Below you'll find band gap and formation energy of 10 crystals that contain aluminium, as calculated with PW91 in VASP 6.6.1.

| crystal | structure | band gap (eV) | formation energy (eV/atom) |
|---|---|---|---|
| Nb6AlIn | Pm-3 | 0.00 | -0.08 |
| AlCo | CsCl type | 0.00 | -0.63 |
| TiAlCo2 | P4/mmm | 0.00 | -0.57 |
| TaAlCo2 | P4/mmm | 0.00 | -0.36 |
| LaAlGe | P4/nmm | 0.00 | -0.51 |
| AlGa3SbP3 | Pmm2 | 0.47 | -0.38 |
| TaAlO4 | P-4m2 | 2.97 | -2.82 |
| Cs2Al2SO3 | R-3m | 3.51 | -2.29 |
| ScAlO3 | R-3c | 3.91 | -3.28 |
| ScAlO3 | C2/c | 3.93 | -3.28 |

Mean band gap: 3.58 eV for the 4 crystals that contain oxygen, 0.08 eV for all the others. Crystals with a larger band gap mostly have a lower formation energy, though not in every case. An exception shows up with AlGa3SbP3, whose band gap of 0.47 eV is larger than that of AlCo (0.00 eV). Its formation energy, -0.38 eV/atom, is nonetheless higher than the -0.63 eV/atom of AlCo.